**Films that contain copper: calculated ionisation energy and electron affinity**

The ionisation energy and electron affinity shown in the table for 11 films that contain copper are not measured but computed, using LDA as implemented in GPAW. It should be kept in mind that the geometries come from a prior relaxation with PBEsol.

| crystal | crystal structure | film | ionisation energy (eV) | electron affinity (eV) |
|---|---|---|---|---|
| Cu2O(111) | Pn-3m | 7.3 Å | 4.816 | 4.2 |
| LiCuBr2(100) | Pmn2_1 | 6.0 Å | 4.992 | 2.7 |
| InCuSe2(11-20) | R3m | 8.2 Å | 5.074 | 4.8 |
| CuInS2(110) | I-42d | 7.8 Å | 5.219 | 4.5 |
| CuP2(001) | P2_1/c | 13.7 Å | 5.475 | 5.4 |
| MgCu2O3(100) | Pmmn | 4.0 Å | 5.583 | 5.4 |
| GaCuSe2(110) | I-42d | 4.0 Å | 5.604 | 3.8 |
| GaCuS2(11-20) | P3m1 | 3.7 Å | 5.773 | 3.8 |
| CuAgS(100) | Cmcm | 7.8 Å | 5.810 | 4.3 |
| Li3Cu2I5(110) | – | 10 Å, Cu at the surface | 5.991 | 4.5 |
| AlCuSe2(110) | I-42d | 3.9 Å | 6.063 | 3.7 |

Knowing the electron affinity of a crystal in this table tells us little about its ionisation energy, since the two are not related in any evident way.